# Worked example: electron affinity and band gap of films that contain antimony

The electron affinity and band gap of 12 films that contain antimony appear in the table that follows. They come from calculations with LAK, carried out in VASP 6.6.1. The crystal structures had been relaxed beforehand with PBEsol.

| crystal | crystal structure | film | electron affinity (eV) | band gap (eV) |
|---|---|---|---|---|
| AlSb(110) | zinc blende | 15.2 Å | 4.089 | 0.9 |
| Al3Sb2As(11-20) | P3m1 | 10.6 Å | 4.174 | 1.0 |
| Al5Sb3P2(11-20) | – | 11 Å, P at the surface | 3.808 | 1.8 |
| Al2GaInSb4(010) | Cm | 8.8 Å | 3.875 | 1.0 |
| In3Sb2As(100) | I-4m2 | 6.8 Å | 4.361 | 0.4 |
| GaSb(110) | zinc blende | 10.8 Å | 3.857 | 0.8 |
| AlGaSbP(11-20) | P3m1 | 8.2 Å | 3.663 | 1.6 |
| AlIn2Sb3(100) | I-4m2 | 9.1 Å | 3.779 | 1.0 |
| BiSbTe2Se(010) | Cm | 6.4 Å | 4.332 | 0.3 |
| Al2SbP(11-20) | P3m1 | 12.3 Å | 3.698 | 1.3 |
| BiSb(11-20) | R3m | 11.1 Å | 4.192 | 0.2 |
| GaInSb2(11-20) | P3m1 | 8.9 Å | 3.705 | 1.2 |

Crystals with a larger band gap tend, on the whole, to have a smaller electron affinity. This does not hold for every pair. Although the band gap of Al3Sb2As(11-20) (1.0 eV) is larger than that of GaSb(110) (0.8 eV), the electron affinity of Al3Sb2As(11-20) is larger: 4.174 eV against 3.857 eV. Comparing Al5Sb3P2(11-20) with Al2SbP(11-20) gives another exception. Although Al5Sb3P2(11-20) has the larger band gap, at 1.8 eV against 1.3 eV, its electron affinity of 3.808 eV is larger than the 3.698 eV found for Al2SbP(11-20). Looking down the electron affinity column, the values run from 3.663 eV for AlGaSbP(11-20) up to 4.361 eV for In3Sb2As(100).